## Table of density of states near the Fermi level and net spin moment per atom for crystals that contain niobium

For 15 crystals that contain niobium, the density of states near the Fermi level and net spin moment per atom were calculated with LDA using VASP 6.6.1, and the results are collected below. Before the property calculations, each structure was relaxed with PBE.

```
crystal	structure	DOS within 0.2 eV of the Fermi level (states/eV per atom)	net moment per atom (μB)
NbCrO4	Cmmm	0.223	0.50
Sr2NbFeO6	P4/mmm	0.278	0.33
Sr2NbRuO6	I4/m	0.381	0.10
NbRuPb2O6	I4/m	0.385	0.10
Ba2NbRuO6	Fm-3m	0.390	0.10
NbCrMo2N4	P2/m	0.554	0.00
Nb3Cr2N5	C2/m	0.572	0.47
Nb4VN5	I4/mmm	0.592	0.10
NbVO4	Cmmm	0.638	0.30
NbVS4	Cmmm	0.734	0.04
Nb2MnFe	P4/mmm	0.850	0.19
Ti2NbPbO6	P4/mmm	0.874	0.00
TiNbAl4	F222	1.128	0.00
TiNbCo4	F-43m	1.599	0.00
NbV2Zn	Ama2	1.707	0.00
```

Across the table, a larger net spin moment per atom generally occurs with a lower density of states near the Fermi level. Nb2MnFe runs against this trend: its net spin moment per atom is larger than that of NbCrMo2N4 (0.19 μB against 0.00 μB), yet its density of states near the Fermi level is higher (0.850 states/eV per atom against 0.554 states/eV per atom). Averaged over the 3 crystals that contain titanium, the density of states near the Fermi level is 1.200 states/eV per atom, against 0.609 states/eV per atom for the rest. NbCrO4 sits at the bottom of the density of states near the Fermi level range with 0.223 states/eV per atom, and NbV2Zn at the top with 1.707 states/eV per atom.